Films with (001) faces, with calculated density of states near the Fermi level and net spin moment per atom

Below are 6 films with (001) faces. For each, the table gives density of states near the Fermi level and net spin moment per atom as calculated with PBE in VASP.

```
crystal,crystal structure,film,DOS within 0.2 eV of the Fermi level (states/eV per atom),net moment per atom (μB)
VO2(001),P4_2/mnm,4.3 Å,0.4,0.111
Mn3CoB4(001),–,"8 Å, Co at the surface",0.6,0.724
MnCr2Te6(001),–,"8 Å, Cr at the surface",0.5,0.804
Co3Ir2(001),Immm,19.4 Å,1.4,1.072
Co(001),–,"12 Å, Co at the surface",1.2,1.712
Fe2CoRh(001),Cmcm,6.2 Å,0.7,2.163
```

A higher density of states near the Fermi level mostly goes with a larger net spin moment per atom in this table. An example that breaks the trend is Co3Ir2(001), whose density of states near the Fermi level of 1.4 states/eV per atom is higher than the 0.7 states/eV per atom of Fe2CoRh(001), but whose net spin moment per atom of 1.072 μB is smaller than the 2.163 μB of Fe2CoRh(001).